## Computed maximum zone-centre phonon frequency without LO shift, Young's modulus and density for a set of crystals that contain phosphorus

Calculated values of the maximum zone-centre phonon frequency without LO shift, Young's modulus and density are presented for 13 crystals that contain phosphorus. The calculations were carried out with tblite at the GFN1-xTB level.

| crystal | max. phonon at Γ, no LO shift (cm⁻¹) | Young's modulus (GPa) | density (g/cm³) |
|---|---|---|---|
| In3TlAs3P (Amm2) | 312.8 | 49 | 5.90 |
| Ga4SbAsP2 (Cm) | 314.8 | 80 | 4.59 |
| Ga2InAs2P (I-4m2) | 320.2 | 70 | 4.98 |
| Ga2In5As3P4 (R3m) | 364.5 | 56 | 4.94 |
| Ga2In3AsP4 (R3m) | 370.2 | 77 | 4.60 |
| Al3Ga4As6P (I-4m2) | 392.4 | 79 | 4.36 |
| Al2Ga2InP5 (Cm) | 400.1 | 93 | 3.41 |
| Al2GaIn2P5 (C2) | 400.4 | 85 | 3.62 |
| Al3Ga3P5N (Pmm2) | 425.9 | 96 | 3.12 |
| Al8As5P3 (R3m) | 432.8 | 82 | 3.30 |
| Al7As2P3N2 (Cm) | 491.3 | 87 | 2.96 |
| Al2Ga2BP5 (R3m) | 649.5 | 100 | 2.98 |
| BP (wurtzite) | 788.8 | 321 | 2.90 |

On the whole, the data show an inverse tendency, with a lower maximum zone-centre phonon frequency without LO shift mostly found alongside a higher density. Ga2In5As3P4 and Ga4SbAsP2 run counter to this tendency. The density of Ga2In5As3P4 (4.94 g/cm³) exceeds that of Ga4SbAsP2 (4.59 g/cm³), whereas the maximum zone-centre phonon frequency without LO shift of Ga2In5As3P4 (364.5 cm⁻¹) is higher than that of Ga4SbAsP2 (314.8 cm⁻¹).